Table of net spin moments per atom for crystals that contain cobalt

The table below lists the calculated net spin moments per atom of 12 crystals that contain cobalt, obtained with vdW-DF-C09 in SIESTA 5.4.2. The crystal structures used here had previously been relaxed with PBEsol. Only the mean atomic mass was obtained without calculation, simply from the formula.

| crystal | net moment per atom (μB) | mean atomic mass (u) |
|---|---|---|
| ZrCoN2Cl (F222) | 0.00 | 42.72 |
| FeCoB2 (P2_1/m) | 0.00 | 34.10 |
| CoRhRu2 (Pmm2) | 0.00 | 91.00 |
| CoIrRu (P3m1) | 0.00 | 117.41 |
| K2TiCoO4 (Pmm2) | 0.01 | 31.12 |
| TiTa2NbCo8 (P3m1) | 0.08 | 81.18 |
| Al2CoPt (P4/mmm) | 0.17 | 76.99 |
| FeCoB2 (Pmc2_1) | 0.25 | 34.10 |
| CoCu (R-3m) | 0.74 | 61.24 |
| YMnCo (Imma) | 0.79 | 67.59 |
| LaCo5 (P6/mmm) | 1.08 | 72.26 |
| MnCo7 (P4/mmm) | 1.25 | 58.43 |

For this set, knowing net spin moment per atom tells us little about mean atomic mass.

These calculations say nothing about whether each crystal can be made, and some are known only on paper.